Calculated formation energy and band gap of crystals of space group R3m that contain sulfur

This entry collects formation energy and band gap for 9 crystals of space group R3m that contain sulfur. The values come from PBEsol calculations carried out in VASP 6.6.1. Mean atomic masses are taken from the chemical formula rather than from the calculations.

| crystal | mean atomic mass (u) | formation energy (eV/atom) | band gap (eV) |
|---|---|---|---|
| ZnHg4S5 | 102.8 | -0.279 | 0.000 |
| ZnHg2PbS4 | 100.2 | -0.318 | 0.482 |
| Zn5Te2SeS2 | 72.5 | -0.559 | 0.271 |
| CdCuSeS | 71.7 | -0.235 | 0.000 |
| InAgS2 | 71.7 | -0.374 | 0.372 |
| NbGaCS | 51.7 | -0.332 | 0.000 |
| MnZnS2 | 46.1 | -0.598 | 0.180 |
| MgZn3S4 | 43.6 | -0.952 | 2.191 |
| CuPS2 | 39.7 | -0.063 | 0.000 |

Where the formation energy is higher, the band gap is usually smaller, although the relation is not strict. The tendency does not hold for ZnHg2PbS4 and MnZnS2. Although ZnHg2PbS4 has a higher formation energy (-0.318 eV/atom, against -0.598 eV/atom for MnZnS2), its band gap of 0.482 eV is larger than the 0.180 eV of MnZnS2. PBEsol tends to give band gaps below the measured values.